Below are 6 films that contain strontium with their ionisation energy, electron affinity and band gap. All values were calculated with LAK in VASP. Bear in mind that the structures were relaxed with a different method, r2SCAN, before these runs.

\begin{tabular}{lrrrrr}
\hline
crystal & crystal structure & film & ionisation energy (eV) & electron affinity (eV) & band gap (eV) \\
\hline
SrSnTe2(001) & – & 13 Å, Sn at the surface & 4.71 & 3.82 & 0.90 \\
SrGaSiH(11-20) & P3m1 & 8.3 Å & 4.08 & 3.30 & 0.78 \\
SrCaTe2(110) & P4/mmm & 12.9 Å & 4.84 & 2.48 & 2.35 \\
SrSe(110) & rock salt & 13.2 Å & 4.39 & 2.00 & 2.39 \\
Sr3P4(010) & Fdd2 & 12.9 Å & 3.44 & 2.16 & 1.28 \\
SrTe(001) & – & 13 Å, Sr at the surface & 4.79 & 2.41 & 2.38 \\
\hline
\end{tabular}

Of all the crystals here, SrSnTe2(001) has the largest electron affinity (3.82 eV) and SrSe(110) the smallest (2.00 eV). Broadly, the larger the electron affinity, the smaller the band gap, though the rule is not strict. There are exceptions, such as SrSnTe2(001) compared with SrGaSiH(11-20). The electron affinity is larger for SrSnTe2(001), at 3.82 eV rather than 3.30 eV, and yet the band gap is larger, at 0.90 eV rather than 0.78 eV.